Table of mean nearest-neighbour distance and density of states near the Fermi level for a set of films that contain aluminium

This table brings together the mean nearest-neighbour distance and density of states near the Fermi level of 15 films that contain aluminium. The numbers come from calculations with PBEsol in GPAW.

| crystal | crystal structure | film | mean nearest-neighbour distance (Å) | DOS within 0.2 eV of the Fermi level (states/eV per atom) |
|---|---|---|---|---|
| Al2Cu3(001) | – | 10 Å, Al at the surface | 2.453 | 0.32 |
| Al3Cu2(0001) | P-3m1 | 5.0 Å | 2.496 | 0.35 |
| NbAl6W(010) | C2/m | 5.8 Å | 2.646 | 0.36 |
| AlAs(001) | rock salt | 10.5 Å | 2.560 | 0.37 |
| Al2GaPt3(110) | – | 13 Å, Ga at the surface | 2.593 | 0.38 |
| Al2Pt3Ge(110) | – | 13 Å, Ge at the surface | 2.602 | 0.39 |
| Al6Ga(100) | C2/m | 9.4 Å | 2.787 | 0.39 |
| Li4AlCu2Ag(11-20) | R-3m | 4.2 Å | 2.516 | 0.41 |
| Al2Ir3Si4(111) | – | 10 Å, Al at the surface | 2.413 | 0.42 |
| Al6Ag(100) | C2/m | 13.0 Å | 2.747 | 0.43 |
| Al2CoAg(110) | P4/mmm | 8.0 Å | 2.494 | 0.49 |
| Al2CuRh(110) | P4/mmm | 4.2 Å | 2.551 | 0.59 |
| LaAl3Au(100) | I4mm | 4.4 Å | 2.702 | 0.61 |
| Al2Co(11-20) | P-3m1 | 5.5 Å | 2.369 | 0.89 |
| AlNi(11-20) | R-3m | 4.1 Å | 2.440 | 0.91 |

Sorting by density of states near the Fermi level leaves the mean nearest-neighbour distance without a clear pattern. The density of states near the Fermi level spans from 0.32 states/eV per atom for Al2Cu3(001) up to 0.91 states/eV per atom for AlNi(11-20).